**The maximum shift of a host atom and outward shift of the neighbours of point defects in crystals that contain zinc**

What follows is a table of 21 point defects in crystals that contain zinc together with their maximum shift of a host atom and outward shift of the neighbours. The values are not measured but calculated, using MACE-MPA-0 as implemented in MACE.

```
crystal	crystal structure	defect	max. shift of a host atom (Å)	mean outward shift of neighbours (Å)
MgZn4SeS4	R3m	S vacancy (site 1 of 4), cell of 29 atoms	0.698	-0.37
Zn3CdS4	P3m1	Cd vacancy, cell of 31 atoms	0.271	-0.21
HfZn2SnO6	R3	O vacancy (3-fold site), cell of 39 atoms	0.881	-0.17
Zn3Ga2Se6	R3	Ga vacancy (site 2 of 2), cell of 43 atoms	0.156	-0.12
K4ZnP2	R-3m	K vacancy (10-fold site), cell of 27 atoms	0.334	-0.11
MgZnCdTe3	P3m1	Zn-on-Mg antisite, cell of 24 atoms	0.108	-0.09
Mg2Zn2CdO5	R3m	O vacancy (next to 1 Mg and 3 Zn), cell of 29 atoms	0.085	-0.05
MnZnS2	Cm	Zn-on-Mn antisite, cell of 32 atoms	0.049	-0.04
MgZn3O4	Pm	O vacancy (site 4 of 4), cell of 31 atoms	0.807	-0.04
ZnS	P6_3mc	Zn vacancy (site 2 of 2), cell of 31 atoms	0.081	-0.03
MgZnO2	P3m1	Mg-on-Zn antisite (site 1 of 3), cell of 36 atoms	0.050	-0.02
Mn2ZnSe4	spinel	Mn-on-Zn antisite, cell of 28 atoms	0.016	-0.02
MnZnPd4	P2_1/m	Mn-on-Pd antisite (next to 2 Mn, 8 Pd and 3 Zn), cell of 24 atoms	0.146	-0.01
MgZnGe2O6	R3	Ge-on-Mg antisite, cell of 40 atoms	0.050	0.01
ZnAlInS4	R3m	In-on-Zn antisite, cell of 28 atoms	0.149	0.10
Zn2GeSnO6	R3	Sn-on-Ge antisite, cell of 40 atoms	0.134	0.12
MgZnW2O8	P2	Mg-on-W antisite (site 1 of 2), cell of 24 atoms	0.176	0.12
Zn2TeS	R3m	S vacancy, cell of 27 atoms	0.768	0.13
ZnCdSnO4	Imma	Cd-on-Sn antisite, cell of 28 atoms	0.200	0.17
ZnBeO2	P3m1	O vacancy (next to 3 Be and 1 Zn), cell of 35 atoms	0.398	0.19
Mn3Zn2O8	P6_3mc	O vacancy (next to 3 Mn and 1 Zn), cell of 25 atoms	0.794	0.25
```

No clear connection between the outward shift of the neighbours and the maximum shift of a host atom can be made out in this table. Of the crystals listed, the O vacancy in HfZn2SnO6 has the largest maximum shift of a host atom, 0.881 Å, and the Mn-on-Zn antisite in Mn2ZnSe4 the smallest, at 0.016 Å.